We calculated the volume per atom and density of 15 crystals of two elements. The method was PBE0, and the program was VASP. The mean atomic mass is given for reference. It is obtained from the formula, not from the calculations.

| crystal | structure | volume per atom (Å³) | density (g/cm³) | mean atomic mass (u) |
|---|---|---|---|---|
| HgS | wurtzite | 26.039 | 7.418 | 116.33 |
| PbO | rock salt | 17.588 | 10.536 | 111.60 |
| ZnTe | P6_422 | 25.966 | 6.170 | 96.49 |
| GaSb | zinc blende | 28.779 | 5.524 | 95.74 |
| InAs | wurtzite | 28.273 | 5.572 | 94.87 |
| BaO | rock salt | 21.123 | 6.027 | 76.66 |
| CdS | wurtzite | 25.498 | 4.704 | 72.23 |
| InN | zinc blende | 15.464 | 6.917 | 64.41 |
| InN | wurtzite | 15.465 | 6.916 | 64.41 |
| Si3As4 | P6_3/m | 24.380 | 3.736 | 54.85 |
| ZnS | wurtzite | 19.905 | 4.064 | 48.72 |
| ScN | zinc blende | 14.466 | 3.384 | 29.48 |
| BP | zinc blende | 11.524 | 3.010 | 20.89 |
| Si3N4 | P6_3/m | 10.342 | 3.218 | 20.04 |
| BeO | rock salt | 5.884 | 3.529 | 12.51 |

Of all crystals listed, PbO has the highest density (10.536 g/cm³). BP has the lowest density (3.010 g/cm³). There is a tendency for mean atomic mass and density to move in the same direction. Crystals with a higher mean atomic mass mostly show a higher density.

An example against the trend is GaSb. Its mean atomic mass of 95.74 u exceeds the 64.41 u of InN (zinc blende). Its density of 5.524 g/cm³ is nonetheless lower than that of InN (zinc blende), which is 6.917 g/cm³. GaSb is less dense than InN (zinc blende), although its atoms are heavier. The reason is the space each atom occupies. The volume per atom is 28.779 Å³ for GaSb and 15.464 Å³ for InN (zinc blende). Since density is mean atomic mass over volume per atom, the larger volume of GaSb outweighs its heavier atoms. InAs and InN (wurtzite) form another exception. The mean atomic mass of InAs (94.87 u) is higher than that of InN (wurtzite) (64.41 u). The density of InAs (5.572 g/cm³) is, however, lower than that of InN (wurtzite) (6.916 g/cm³). The volume per atom is 28.273 Å³ in InAs and 15.465 Å³ in InN (wurtzite). This explains why InAs is the less dense of the two despite its heavier atoms. Density is the ratio of mean atomic mass to volume per atom, and the volume term dominates here. The density grows steadily along ZnS 4.064 g/cm³, CdS 4.704 g/cm³, HgS 7.418 g/cm³. Only one element changes, moving down a single group.